## Table of net spin moment per atom, density of states near the Fermi level and surface energy for films with (11-20) faces that contain nickel

Calculations with PBE in Quantum ESPRESSO supplied the net spin moment per atom, density of states near the Fermi level and surface energy shown below for 9 films with (11-20) faces that contain nickel.

```
crystal         crystal structure   film  net moment per atom (μB)  DOS within 0.2 eV of the Fermi level (states/eV per atom)  surface energy (J/m²)
Ni3Ir(11-20)                 R-3m  7.8 Å                     0.591                                                        1.8                    2.3
Ni2Cu(11-20)            CdI2 type  6.3 Å                     0.426                                                        1.5                    2.0
FeNiPt(11-20)                P3m1  4.0 Å                     1.395                                                        1.2                    2.0
CoNiCu(11-20)                P3m1  6.3 Å                     0.835                                                        1.1                    2.1
NiCu(11-20)                  R-3m  7.5 Å                     0.198                                                        1.1                    2.0
FeNi(11-20)               WC type  5.0 Å                     1.817                                                        1.0                    2.2
CrNiTe2(11-20)              P-3m1  8.0 Å                     0.680                                                        0.8                    0.5
Ni2Cu5(11-20)                R-3m  6.3 Å                     0.111                                                        0.7                    1.8
CdNiSe2(11-20)                R3m  4.1 Å                     0.178                                                        0.7                    0.3
```

A higher surface energy generally goes with a higher density of states near the Fermi level in this table, with some exceptions. One exception is FeNi(11-20): its surface energy of 2.2 J/m² is higher than the 2.0 J/m² of Ni2Cu(11-20), but its density of states near the Fermi level, 1.0 states/eV per atom, is lower than that of Ni2Cu(11-20), 1.5 states/eV per atom.